Table: effective electron mass, minimum direct gap and effective hole mass of crystals of four elements

The table below lists the effective electron mass, minimum direct gap and effective hole mass of 16 crystals of four elements, calculated with LDA in VASP 6.6.1. The geometries come from an earlier relaxation with PBE.

```
crystal	structure	electron mass (mₑ)	minimum direct gap (eV)	hole mass (mₑ)
ZrSiN2O	Cm	1.12	2.62	1.4
ZrTi2Pb3O9	P4mm	0.95	2.75	0.6
HfAl2PbO6	R32	0.86	3.05	1.3
CaZr2SnO6	Pmm2	0.65	3.01	1.4
TiSnPb2O6	Pmm2	0.64	1.80	0.6
Ba2CaTi3O9	P4/mmm	0.56	1.91	1.7
Li2TaNbS6	R3	0.51	0.87	0.7
CaLi2Si2O6	R-3	0.49	3.45	3.6
HfSi2SnO8	I-4m2	0.41	2.52	2.3
Sr2ZrPbO6	C2/m	0.38	1.95	2.2
KNaH2S2	Pm	0.36	2.56	0.9
Sr3Ti2PbO9	P4/mmm	0.31	1.35	0.6
Cs2Au2Br3Cl3	Fmm2	0.30	0.91	0.3
ZrHfSn2O8	Pmmm	0.30	1.66	1.7
BaCdSeO	Cmcm	0.15	0.86	0.4
KIn2AgS4	I-4	0.15	0.84	2.3
```

If the crystals are compared in pairs, the one with the larger minimum direct gap usually also has the larger effective electron mass. Compare CaLi2Si2O6 with ZrSiN2O: CaLi2Si2O6 has the larger minimum direct gap (3.45 eV against 2.62 eV) but the smaller effective electron mass (0.49 mₑ against 1.12 mₑ). The mean effective electron mass is 0.68 mₑ among the 5 crystals that contain zirconium and 0.43 mₑ among the remainder.